Density, mean nearest-neighbour distance and minimum direct gap for a set of crystals that contain arsenic

We consider here 17 crystals that contain arsenic, whose density, mean nearest-neighbour distance and minimum direct gap were computed with PBEsol in Quantum ESPRESSO 7.5 and are listed in the table that follows.

```
crystal     structure  density (g/cm³)  mean nearest-neighbour distance (Å)  minimum direct gap (eV)
Ca3AsP           Pmm2            2.393                               2.8714                     1.38
Al6AsP5          P3m1            2.603                               2.3729                     2.12
Al5AsP4          Imm2            2.652                               2.3748                     1.29
Al2InAsP2       I-4m2            3.714                               2.4209                     1.65
Al5GaAs6         Pmm2            3.958                               2.4577                     1.31
Al2GaAs3         P3m1            4.223                               2.4559                     1.05
Al2In4AsP5       Pmm2            4.287                               2.4697                     1.04
GaAlAs2        Pmn2_1            4.491                               2.4523                     1.01
Ga3AsP2          P3m1            4.573                               2.3688                     1.18
Ga3AsP2         I-4m2            4.584                               2.3752                     1.27
VZn2AsO7         C2/m            4.646                               1.7807                     2.53
CaMg2BiAs        P3m1            4.742                               2.8160                     0.54
AlGa2Sb2As       P3m1            5.043                               2.5501                     0.17
B4SbAs2P        P-42m            5.104                               2.0477                     0.86
Ga4CdAs4S         R3m            5.210                               2.4315                     0.37
AlBBiAs           R3m            6.126                               2.2469                     0.27
Sr2AuAs       Heusler            7.022                               3.2503                     0.75
```

In most cases, the crystal with the larger minimum direct gap of a given pair is the one with the lower density. Compare VZn2AsO7 with Al5AsP4: the minimum direct gap is larger for VZn2AsO7 (2.53 eV, against 1.29 eV), whereas the density is higher (4.646 g/cm³, against 2.652 g/cm³). Although the minimum direct gap of Al5AsP4, 1.29 eV, is close to that of Ga3AsP2 (I-4m2), 1.27 eV, their densities differ markedly, at 2.652 g/cm³ and 4.584 g/cm³. The 8 crystals that contain phosphorus have a mean density of 3.739 g/cm³, the remainder one of 5.051 g/cm³. The extremes of density are found in Sr2AuAs (7.022 g/cm³) and Ca3AsP (2.393 g/cm³).